Crystals that contain zirconium and their calculated density of states near the Fermi level and Fermi velocity

The following values are calculated, not measured: density of states near the Fermi level and Fermi velocity for 13 crystals that contain zirconium, obtained with SCAN in VASP. The geometries used here come from an earlier relaxation with PBE. The mean atomic mass follows from the formula alone and was not calculated.

```
crystal,DOS within 0.2 eV of the Fermi level (states/eV per atom),mean Fermi velocity (×10⁵ m/s),mean atomic mass (u)
ZrHClO (Pmm2),0.50,2.27,35.9
ZrMoN2 (P-6m2),0.43,2.65,53.8
ZrTiC (R3m),0.57,3.28,50.4
ZrMoN2 (P-3m1),0.30,3.63,53.8
ZrNbN2 (P-6m2),0.38,4.24,53.0
ZrTiSi2 (Pmmm),0.46,4.73,48.8
ZrW2Mo (P2/m),0.77,4.95,138.7
ZrWC2 (R-3m),0.26,6.25,74.8
ZrInNiAu (P4mm),0.35,6.55,115.4
ZrInAuPd (P4mm),0.35,6.65,127.4
ZrAlN2 (P-3m1),0.24,7.07,36.6
Zr2CN (R-3m),0.24,8.49,52.1
ZrHfN2 (P4/mmm),0.30,10.44,74.4
```

ZrHClO shows the lowest Fermi velocity (2.27 ×10⁵ m/s), and ZrHfN2 the highest (10.44 ×10⁵ m/s). Crystals with a higher Fermi velocity tend to have a lower density of states near the Fermi level, although the trend is not strict. This does not hold for ZrW2Mo and ZrMoN2 (P-6m2). Although the Fermi velocity of ZrW2Mo is higher (4.95 ×10⁵ m/s compared with 2.65 ×10⁵ m/s), its density of states near the Fermi level is higher (0.77 states/eV per atom compared with 0.43 states/eV per atom). A mean Fermi velocity of 3.74 ×10⁵ m/s is found for the 3 crystals that contain molybdenum, compared with 6.00 ×10⁵ m/s for the remainder.